In the following table you will find 8 crystals that contain carbon together with their mean nearest-neighbour distance and density of states near the Fermi level. All of these numbers were calculated with HSE06 in the unnamed plane-wave code.

```
crystal,structure,mean nearest-neighbour distance (Å),DOS within 0.2 eV of the Fermi level (states/eV per atom)
ZrTi3C4,Cmmm,2.1805,0.09
Hf2InC,P6_3/mmc,2.4861,0.20
Zr4CN3,I4/mmm,2.2804,0.23
TaC,rock salt,2.2244,0.26
NbW2CN2,Cm,2.1659,0.26
Ta3VCN3,P3m1,2.1693,0.28
Zr2Ta2CN,P3m1,2.2129,0.47
Hf4CN2,I-4m2,2.2367,0.47
```

The mean nearest-neighbour distance of ZrTi3C4 (2.1805 Å) is close to that of Ta3VCN3 (2.1693 Å). Their densities of states near the Fermi level, however, differ clearly, at 0.09 states/eV per atom and 0.28 states/eV per atom. In this table I see no clear relation between the mean nearest-neighbour distance and the density of states near the Fermi level. Averaged over the 5 crystals that contain nitrogen, the density of states near the Fermi level is 0.34 states/eV per atom, compared with 0.18 states/eV per atom for the remaining crystals.

These calculations cannot tell us whether every one of these crystals can actually be made. Some are known only on paper.